Below are ionisation energy, electron affinity and band gap for 9 films with (100) faces. All numbers come from PBEsol calculations run in the unnamed code.

```
crystal          crystal structure    film  ionisation energy (eV)  electron affinity (eV)  band gap (eV)
Zn2GaNO2(100)               Cmc2_1  14.4 Å                     5.7                     4.4            1.3
GeO2(100)                   rutile   4.4 Å                     8.6                     5.9            2.7
Sr2MgB2S6(100)                C2/m   4.8 Å                     4.4                     2.4            1.9
Bi2SeO2(100)                I4/mmm   3.9 Å                     5.0                     3.5            1.5
La2SbTe3(100)               P4/nmm   8.8 Å                     4.6                     4.3            0.3
AlIn2Sb2As(100)               Imm2   8.8 Å                     4.7                     3.9            0.8
YNbO4(100)                    P2_1  15.3 Å                     6.8                     4.2            2.6
CaZnBiF(100)                P4/nmm   4.2 Å                     3.1                     2.9            0.2
Ag2S3(100)                    Fdd2  12.0 Å                     5.4                     4.5            0.9
```

Of all entries, GeO2(100) has the highest ionisation energy (8.6 eV) and CaZnBiF(100) the lowest (3.1 eV). Sorting by electron affinity puts the crystals roughly, but not strictly, in order of rising ionisation energy. La2SbTe3(100) and Bi2SeO2(100) go against this: La2SbTe3(100) has the larger electron affinity (4.3 eV against 3.5 eV), yet its ionisation energy is lower, 4.6 eV against 5.0 eV. Compare Ag2S3(100) with YNbO4(100) as well. The electron affinity of Ag2S3(100) is larger (4.5 eV vs 4.2 eV), while the ionisation energy of Ag2S3(100) is lower (5.4 eV vs 6.8 eV).